## Elastic constant C13, lattice parameter a and elastic constant C33 across crystals of space group P-4m2 that contain copper

Below are the elastic constant C13, lattice parameter a and elastic constant C33 of 6 crystals of space group P-4m2 that contain copper, all computed with EAM using LAMMPS.

```
crystal     C13 (GPa)  a (Å)  C33 (GPa)
Co3Ni3Cu2         141   3.55        219
Co2Ni3Cu3         132   3.56        212
FeCo3Cu3W         129   3.57        156
Fe2Co3Cu3         116   3.60        154
Cu7Ag2Pt3         123   3.72        175
AlFeCu3Pd3        127   3.81        159
```

On the whole, the lattice parameter a is smaller where the elastic constant C13 is higher. AlFeCu3Pd3 and Fe2Co3Cu3 are an exception. With 127 GPa against 116 GPa, AlFeCu3Pd3 has the higher elastic constant C13, yet its lattice parameter a of 3.81 Å is larger than the 3.60 Å of Fe2Co3Cu3.